**Crystals that contain rhodium: Fermi velocity and mean nearest-neighbour distance**

The table lists Fermi velocity and mean nearest-neighbour distance for 7 crystals that contain rhodium. All values were calculated with vdW-DF-cx in SIESTA.

| crystal | structure | mean Fermi velocity (×10⁵ m/s) | mean nearest-neighbour distance (Å) |
|---|---|---|---|
| Co2Rh | CdI2 type | 3.05 | 2.475 |
| PdRhO2 | R-3m | 4.84 | 2.005 |
| Rh2Bi | antifluorite | 5.90 | 2.686 |
| Li2AlRh | F-43m | 7.75 | 2.602 |
| LiGa2Rh | Heusler | 7.94 | 2.622 |
| LiAl2Rh | Heusler | 8.14 | 2.615 |
| LiIn2Rh | Heusler | 8.87 | 2.810 |

The Fermi velocity follows the mean nearest-neighbour distance in most cases. A larger mean nearest-neighbour distance tends to mean a higher Fermi velocity. Rh2Bi goes against this: its mean nearest-neighbour distance is larger than that of LiAl2Rh (2.686 Å against 2.615 Å), yet its Fermi velocity is lower (5.90 ×10⁵ m/s against 8.14 ×10⁵ m/s). For mean nearest-neighbour distance, the top value is 2.810 Å, for LiIn2Rh. The bottom value is 2.005 Å, for PdRhO2.